# Calculated minimum direct gap, effective electron mass and effective hole mass: crystals of space group Ibam

In GPAW 26.7.0, we ran PBE calculations on 8 crystals of space group Ibam. The table holds the resulting minimum direct gap, effective electron mass and effective hole mass. Keep in mind that the mean atomic mass is given by the formula. It is not an output of the calculations.

```
crystal   minimum direct gap (eV)  electron mass (mₑ)  hole mass (mₑ)  mean atomic mass (u)
KAuTe5                      0.536               0.339           0.377                 124.9
Sr2HgP2                     0.587               0.745           0.296                  87.6
Sr2CdP2                     1.035               0.903           0.388                  69.9
Sr2ZnP2                     1.090               0.637           0.407                  60.5
Na2ZnSe2                    1.811               0.185           0.528                  53.9
Na2ZnS2                     2.365               0.249           0.736                  35.1
ZnSiO3                      3.550               0.460           1.614                  28.3
MgSiO3                      4.777               0.495           2.209                  20.1
```

On the whole, the mean atomic mass falls as the effective hole mass rises: where the effective hole mass is larger, the mean atomic mass is mostly lower. Not every pair fits. Take KAuTe5 (effective hole mass 0.377 mₑ, mean atomic mass 124.9 u) and Sr2HgP2 (effective hole mass 0.296 mₑ, mean atomic mass 87.6 u): KAuTe5 has the larger effective hole mass, yet its mean atomic mass is higher.